# Outward shift of the neighbours and maximum shift of a host atom for point defects in crystals that contain aluminium

Calculated values of outward shift of the neighbours and maximum shift of a host atom follow for 10 point defects in crystals that contain aluminium. Method: PET-OMat-S. Program: UPET.

```
crystal	crystal structure	defect	mean outward shift of neighbours (Å)	max. shift of a host atom (Å)
Al5InSb6	Pm	Sb vacancy (site 4 of 6), cell of 23 atoms	-0.21	1.059
Na2AlNiF7	Imma	Al vacancy, cell of 43 atoms	0.44	0.860
AlIn2As3	P3m1	As vacancy (next to 1 Al and 3 In), cell of 23 atoms	-0.18	0.280
Al2GaInN4	I-4	Ga vacancy, cell of 39 atoms	0.27	0.274
AlGaO3	R3c	Al vacancy, cell of 39 atoms	0.18	0.272
Al5As4P	R3m	Al vacancy (site 3 of 5), cell of 29 atoms	-0.16	0.261
HfAlNi	P-62m	Ni vacancy (6-fold site), cell of 26 atoms	-0.17	0.242
Al2AsP	P-4m2	Al-on-As antisite, cell of 32 atoms	0.11	0.146
MnAlAu2	Heusler	Au-on-Al antisite, cell of 32 atoms	0.11	0.106
Al3CoNiRh	Immm	Rh-on-Co antisite (site 2 of 2), cell of 24 atoms	0.05	0.056
```

The Sb vacancy in Al5InSb6 has the largest maximum shift of a host atom in the table, at 1.059 Å, and the Rh-on-Co antisite in Al3CoNiRh the smallest, at 0.056 Å. The maximum shift of a host atom and the outward shift of the neighbours show no obvious connection here.